Calculated maximum atomic spin moment, density of states near the Fermi level and defect formation energy of point defects in crystals that contain nickel

With PBEsol in VASP 6.6.1, the maximum atomic spin moment, density of states near the Fermi level and defect formation energy were calculated for 7 point defects in crystals that contain nickel, and the table collects the results.

| crystal | crystal structure | defect | max. spin moment of an atom (μB) | DOS within 0.4 eV of the Fermi level (states/eV per atom) | defect formation energy (eV) |
|---|---|---|---|---|---|
| ZnFe2Ni3 | Pmmm | Fe-on-Ni antisite (next to 4 Fe, 4 Ni and 4 Zn), cell of 36 atoms | 2.489 | 0.8 | 0.51 |
| CoNi3 | I4/mmm | Co-on-Ni antisite (site 1 of 2), cell of 32 atoms | 1.707 | 1.3 | 0.01 |
| FeNiB2 | I-4m2 | O interstitial, cell of 33 atoms | 1.204 | 0.5 | 2.21 |
| CoNiSi4 | R-3m | Co-on-Si antisite (4-fold site), cell of 24 atoms | 1.196 | 0.4 | 1.33 |
| AlCoNiRu | F-43m | Ni-on-Co antisite, cell of 32 atoms | 1.015 | 1.2 | -0.33 |
| Al4CoNi3 | Im-3m | Ni-on-Al antisite, cell of 32 atoms | 0.620 | 0.5 | 1.02 |
| LaNi5 | P6/mmm | Ni vacancy (6-fold site), cell of 35 atoms | 0.290 | 1.1 | 0.56 |

A higher defect formation energy mostly goes with a lower density of states near the Fermi level. A counterexample is the Co-on-Ni antisite in CoNi3, whose defect formation energy of 0.01 eV is higher than the -0.33 eV of the Ni-on-Co antisite in AlCoNiRu, while its density of states near the Fermi level, 1.3 states/eV per atom, is higher than the 1.2 states/eV per atom found for the Ni-on-Co antisite in AlCoNiRu. At the extremes of defect formation energy stand the O interstitial in FeNiB2 with 2.21 eV and the Ni-on-Co antisite in AlCoNiRu with -0.33 eV. The defects are neutral, and their energies refer to atoms exchanged with the pure elements.